Listed below are electron mean free path at 300 K, lattice parameter c, lattice parameter b and volume per atom of 7 crystals of space group Pnnm that contain carbon. Every value was calculated with PBEsol using the unnamed code.

| crystal | electron mean free path at 300 K (nm) | c (Å) | b (Å) | volume per atom (Å³) |
|---|---|---|---|---|
| Ti2CN | 3 | 2.962 | 5.141 | 9.643 |
| Mo2C | 4 | 3.001 | 5.204 | 12.180 |
| W2C | 4 | 3.008 | 5.237 | 12.290 |
| Ta2C | 11 | 3.046 | 5.468 | 13.565 |
| Nb2C | 8 | 3.060 | 5.470 | 13.685 |
| Hf2CN | 5 | 3.172 | 5.487 | 11.860 |
| Zr2CN | 4 | 3.210 | 5.559 | 12.271 |

- Crystals with a larger volume per atom mostly have a longer electron mean free path at 300 K as well, though not without exceptions.
- W2C runs against this: its volume per atom is larger than that of Hf2CN (12.290 Å³ against 11.860 Å³), yet its electron mean free path at 300 K, 4 nm, is shorter than the 5 nm of Hf2CN.
- At the top of the range, Ta2C reaches an electron mean free path at 300 K of 11 nm. At the bottom stands Ti2CN with 3 nm.
- Replacing one element by the next heavier member of its group, as in Ti2CN 3 nm, Zr2CN 4 nm, Hf2CN 5 nm, raises the electron mean free path at 300 K at every step.